### Crystals of three elements compared by formation energy, mean nearest-neighbour distance and density

Calculations with SevenNet-0+D3(BJ) in SevenNet supplied the formation energy, mean nearest-neighbour distance and density for the 13 crystals of three elements listed here. Mean atomic masses follow from the chemical formulas and are therefore not computed quantities.

```
crystal	formation energy (eV/atom)	mean nearest-neighbour distance (Å)	density (g/cm³)	mean atomic mass (u)
SiGeO4 (R-3m)	-2.14	1.6525	2.401	27.45
Si3GeO8 (P321)	-2.53	1.6287	2.447	23.74
AlAsO4 (P3_121)	-2.03	1.7143	3.368	27.65
AgBF4 (Cmcm)	-2.25	1.6019	3.927	32.45
Al5Ga3N8 (P1)	-1.21	1.8964	4.385	28.51
LiNbO3 (R3c)	-2.55	1.9305	4.563	29.57
GaIn4P5 (R3m)	-0.19	2.4890	4.652	68.39
InHO (Fddd)	-0.78	2.0295	6.074	43.94
Ba4CdO5 (I4/mmm)	-2.32	2.4806	6.163	74.17
HfSiO4 (I-4m2)	-2.98	1.8385	6.521	45.10
LiLuO2 (I4_1/amd)	-3.16	2.1848	7.776	53.48
Zr3Hf2O10 (R-3m)	-3.47	2.1939	7.954	52.71
PbTiO3 (Amm2)	-2.40	2.0015	7.998	60.61
```

The mean nearest-neighbour distance ranges from 1.6019 Å for AgBF4 to 2.4890 Å for GaIn4P5. Read row by row, the table suggests that the mean atomic mass mostly follows the mean nearest-neighbour distance upward. The trend fails for AlAsO4 against AgBF4: AlAsO4 leads in mean nearest-neighbour distance (1.7143 Å against 1.6019 Å), but its mean atomic mass is lower (27.65 u against 32.45 u). Also at odds with the trend are LiNbO3 and HfSiO4. The mean nearest-neighbour distance of LiNbO3, 1.9305 Å, is larger than that of HfSiO4, 1.8385 Å, whereas the mean atomic mass of LiNbO3, 29.57 u, is lower than the 45.10 u found for HfSiO4.